We compute the outward shift of the neighbours, maximum shift of a host atom, maximum gap near the Fermi level and defect formation energy of 8 point defects in crystals that contain tellurium with PBE, using the unnamed code, and collect the results in the table below.

```
crystal,crystal structure,defect,mean outward shift of neighbours (Å),max. shift of a host atom (Å),max. gap near the Fermi level (eV),defect formation energy (eV)
Be3CdTe2S2,R3m,"Cd-on-Te antisite (site 1 of 2), cell of 32 atoms",0.151,0.178,0.768,3.9
Cd2TeSe,P3m1,"Se vacancy, cell of 35 atoms",-0.014,0.848,0.811,2.5
ZnCdTe2,R3m,"Zn vacancy, cell of 27 atoms",-0.084,0.286,0.901,2.4
Pb4TeSeS2,R3m,"Pb vacancy (next to 6 S), cell of 31 atoms",0.195,0.278,0.638,2.2
La4Ti5Te3O24,P1,"O vacancy (site 22 of 24), cell of 35 atoms",0.107,0.652,2.220,2.0
Bi2Sb2Te5Se,Cm,"Bi vacancy (next to 2 Se and 4 Te), cell of 29 atoms",0.178,0.697,0.563,1.9
SnPbTe2,C2/m,"Pb vacancy, cell of 31 atoms",-0.002,0.198,0.516,1.2
Sn4TeSe2S5,Cm,"S vacancy (site 3 of 4), cell of 23 atoms",0.093,0.518,0.314,0.9
```

The largest maximum gap near the Fermi level belongs to the O vacancy in La4Ti5Te3O24 (2.220 eV) and the smallest maximum gap near the Fermi level to the S vacancy in Sn4TeSe2S5 (0.314 eV). The defect formation energy and the maximum gap near the Fermi level follow a common trend: where the defect formation energy is higher, the maximum gap near the Fermi level is usually larger too. The trend does not hold for the Cd-on-Te antisite in Be3CdTe2S2 and the O vacancy in La4Ti5Te3O24. Although the defect formation energy of the Cd-on-Te antisite in Be3CdTe2S2 is higher (3.9 eV against 2.0 eV), its maximum gap near the Fermi level is smaller (0.768 eV against 2.220 eV).

The defects here are neutral. Their energies assume that atoms are exchanged with the pure elements.